Calculated volume per atom and net spin moment per atom across crystals that contain copper

We run VASP with PBE+U on 8 crystals that contain copper and report their calculated volume per atom and net spin moment per atom in the table. Unlike the other columns, the mean atomic mass depends only on the formula.

| crystal | structure | volume per atom (Å³) | mean atomic mass (u) | net moment per atom (μB) |
|---|---|---|---|---|
| MnNiCuF6 | P4_2nm | 12.23 | 32 | 0.00 |
| GdZnCu4Au | Pnma | 15.67 | 96 | 0.00 |
| EuAl6Cu6 | C2/m | 15.09 | 53 | 0.00 |
| Ca2Fe2CuO5 | Cmmm | 12.70 | 34 | 0.00 |
| Eu2Cu4Si3Ge | P4mm | 17.47 | 71 | 0.00 |
| SrVCuF6 | P-31c | 15.40 | 35 | 0.22 |
| MnCuP2O8 | P2_1/m | 13.16 | 26 | 0.31 |
| Mn3Cu2BiO8 | P31c | 12.39 | 45 | 0.71 |

Where the mean atomic mass is higher, the volume per atom is usually larger too. Mn3Cu2BiO8 and MnCuP2O8 run against this tendency: Mn3Cu2BiO8 has the higher mean atomic mass of the two (45 u against 26 u), yet its volume per atom, 12.39 Å³, is smaller than that of MnCuP2O8, 13.16 Å³. Splitting the table, we find a mean volume per atom of 12.59 Å³ for the 3 crystals that contain manganese and of 15.27 Å³ for all others. The volume per atom ranges from 12.23 Å³ for MnNiCuF6 to 17.47 Å³ for Eu2Cu4Si3Ge.